The table lists the maximum gap near the Fermi level and distance to the site's neighbours of 7 point defects in crystals that contain zinc, calculated with PBE in Quantum ESPRESSO.

```
crystal    crystal structure                                              defect  max. gap near the Fermi level (eV)  mean distance to neighbours (Å)
MgZn2CdO4                R3m  6.25% N, +0.75% biaxial strain in the (0001) plane                               0.289                             1.99
MgZn2O3                 P3m1                                            8.33% Cu                               0.443                             2.01
ZnO                rock salt                          Sb-doped, cell of 54 atoms                               0.666                             2.29
MgZn3O4                Pm-3m                          Sb-doped, cell of 32 atoms                               0.434                             2.29
ZnS                   P6_3mc                                            6.25% Al                               1.945                             2.31
Zn2SeS                Pmn2_1                                            12.5% As                               1.258                             2.41
Zn3CdS4                P-43m                          Hg-doped, cell of 32 atoms                               1.425                             2.57
```

- Crystals with a larger distance to the site's neighbours tend to have a larger maximum gap near the Fermi level as well.
- Compared with MgZn2O3 with 8.33% Cu, Sb-doped MgZn3O4 has a larger distance to the site's neighbours (2.29 Å against 2.01 Å) but a smaller maximum gap near the Fermi level (0.434 eV against 0.443 eV), contrary to the trend.
- Of the crystals in the table, Hg-doped Zn3CdS4 has the largest distance to the site's neighbours (2.57 Å) and MgZn2CdO4 with 6.25% N the smallest distance to the site's neighbours (1.99 Å).